I calculated the ionisation energy and minimum direct gap of 7 films that contain phosphorus with revPBE in SIESTA 5.4.2. The results are in the table. These values rest on structures relaxed with PBE.

| crystal | crystal structure | film | ionisation energy (eV) | minimum direct gap (eV) |
|---|---|---|---|---|
| Al4SbAsP2(11-20) | R3m | 4.1 Å | 5.38 | 1.99 |
| Al4GaAs2P3(100) | Imm2 | 7.9 Å | 5.35 | 1.41 |
| Al2Ga3P5(11-20) | R3m | 7.8 Å | 5.32 | 1.68 |
| Ga3AsP2(010) | Imm2 | 11.8 Å | 4.98 | 1.57 |
| B2PN(11-20) | R3m | 8.7 Å | 4.76 | 1.06 |
| Al3GaPN3(11-20) | P3m1 | 8.3 Å | 4.39 | 0.75 |
| BaCaGa4P4(11-20) | P-3m1 | 3.9 Å | 2.92 | 0.85 |

The minimum direct gap ranges from 0.75 eV for Al3GaPN3(11-20) to 1.99 eV for Al4SbAsP2(11-20). There is a tendency for the ionisation energy to be higher in crystals whose minimum direct gap is larger.

Compare Al2Ga3P5(11-20) with Al4GaAs2P3(100): minimum direct gap 1.68 eV against 1.41 eV, ionisation energy 5.32 eV against 5.35 eV. The minimum direct gap of Al2Ga3P5(11-20) is larger, and still its ionisation energy is lower. Of the crystals, 3 contain arsenic. Their mean minimum direct gap is 1.66 eV, that of the others 1.08 eV.